The table lists the basal-plane product of resistivity and mean free path, c-axis Drude plasma energy and mean nearest-neighbour distance of 15 crystals that contain palladium. All values were calculated with r2SCAN in the unnamed plane-wave code.

| crystal | structure | basal-plane product of resistivity and mean free path (×10⁻¹⁶ Ω m²) | c-axis Drude plasma energy (eV) | mean nearest-neighbour distance (Å) |
|---|---|---|---|---|
| CuAuPd2 | P3m1 | 7.484 | 5.1 | 2.666 |
| In4NiPd | P4/mmm | 9.114 | 6.9 | 2.696 |
| AgPd | P4/nmm | 8.676 | 6.1 | 2.797 |
| In2Ni3Pd | P-6m2 | 10.681 | 3.2 | 2.544 |
| NiPdSi4 | P4/mmm | 14.895 | 5.8 | 2.376 |
| PdTeSe | P3m1 | 15.139 | 4.4 | 2.618 |
| Pd3Sn | I4/mmm | 13.453 | 7.6 | 2.798 |
| AgAuPd2Sn | P3m1 | 9.980 | 5.3 | 2.693 |
| InAuPd2Sn | P3m1 | 10.131 | 5.0 | 2.695 |
| NiAuPdSn | P3m1 | 11.728 | 4.4 | 2.520 |
| AuPdSn4 | P4/mmm | 11.312 | 7.0 | 2.835 |
| TiPd2 | I4/mmm | 9.151 | 3.2 | 2.669 |
| InCuPd2 | P3m1 | 9.700 | 5.1 | 2.666 |
| AuPd | P4/mmm | 8.678 | 6.2 | 2.836 |
| InAu2Pd | P4/mmm | 9.455 | 6.1 | 2.885 |

The c-axis Drude plasma energy and the mean nearest-neighbour distance tend to rise together. A higher c-axis Drude plasma energy mostly goes with a larger mean nearest-neighbour distance. Compare NiPdSi4 and TiPd2. NiPdSi4 has a higher c-axis Drude plasma energy, 5.8 eV against 3.2 eV. Yet its mean nearest-neighbour distance is smaller, 2.376 Å against 2.669 Å.

Not every crystal in this list may be possible to make. The calculations do not decide this. Some exist only on paper.